Results of a calculation of Debye temperature, shear modulus and band gap for crystals that contain tin

The table below lists the Debye temperature, shear modulus and band gap of 15 crystals that contain tin, all of which were calculated with r2SCAN in VASP.

\begin{tabular}{lrrrr}
\hline
crystal & structure & elastic Debye temperature (K) & shear modulus (GPa) & band gap (eV) \\
\hline
SnTe2 & Fd-3m & 138.1 & 11.05 & 0.0 \\
Sn4TeSe2S & Pmmm & 217.5 & 23.23 & 0.0 \\
SnPb3Te4 & Cmmm & 192.7 & 27.26 & 0.6 \\
Sn2SeS3 & R-3m & 279.1 & 28.12 & 1.1 \\
ThSn3 & Cu3Au type & 202.2 & 30.01 & 0.0 \\
CaSnSe2 & P4/mmm & 275.4 & 30.43 & 0.0 \\
MgSn3S4 & Pm-3m & 321.6 & 35.08 & 0.0 \\
GeSnTe2 & P4/mmm & 252.0 & 35.24 & 0.0 \\
GeSnS2 & P4/mmm & 320.7 & 35.49 & 0.0 \\
GeSnSe2 & P4/mmm & 286.9 & 37.63 & 0.0 \\
Be2SiSnSb3As & P1 & 322.8 & 41.29 & 0.3 \\
Si6SnPb & R3m & 379.2 & 47.15 & 0.0 \\
Co2IrSn3 & Cmmm & 355.7 & 81.38 & 0.0 \\
MnNi6Sn & Fm-3m & 445.0 & 85.52 & 0.0 \\
HfSnO4 & Cmmm & 517.9 & 105.19 & 3.0 \\
\hline
\end{tabular}

The Debye temperature spans a range from 138.1 K for SnTe2 up to 517.9 K for HfSnO4. Crystals with a higher shear modulus tend to have a higher Debye temperature as well, although the trend is not strict. An exception to the trend appears when GeSnTe2 is compared with Sn2SeS3. The shear modulus of GeSnTe2, 35.24 GPa, is higher than that of Sn2SeS3, 28.12 GPa, and still its Debye temperature is lower, 252.0 K against 279.1 K. A second departure from this tendency appears for GeSnSe2 and MgSn3S4: although GeSnSe2 has the higher shear modulus (37.63 GPa against 35.08 GPa), its Debye temperature of 286.9 K is lower than the 321.6 K found for MgSn3S4. The 4 crystals that contain tellurium have a mean Debye temperature of 200.1 K, while the remaining crystals average 337.0 K.